# Calculated lattice parameter a, density and formation energy of crystals of the Cu3Au type that contain cadmium

The table lists lattice parameter a, density and formation energy for 7 crystals of the Cu3Au type that contain cadmium. All values were calculated with PET-OMat-S in UPET 0.3.1.

```
crystal,a (Å),density (g/cm³),formation energy (eV/atom)
CdPt3,4.0394,17.6,-0.1801
CdAu3,4.2005,15.8,-0.1399
TaCd3,4.3028,10.8,0.2954
Cd3Mo,4.2400,9.4,0.3432
NbCd3,4.3155,8.9,0.1274
ZrCd3,4.4250,8.2,-0.1044
Zr3Cd,4.4562,7.2,-0.0854
```

Crystals with a higher density mostly have a smaller lattice parameter a. Compare TaCd3 with Cd3Mo. TaCd3 has the higher density, 10.8 g/cm³ against 9.4 g/cm³, and still its lattice parameter a of 4.3028 Å is larger than the 4.2400 Å of Cd3Mo. Zr3Cd and CdPt3 mark the two ends of the range in lattice parameter a, with 4.4562 Å and 4.0394 Å.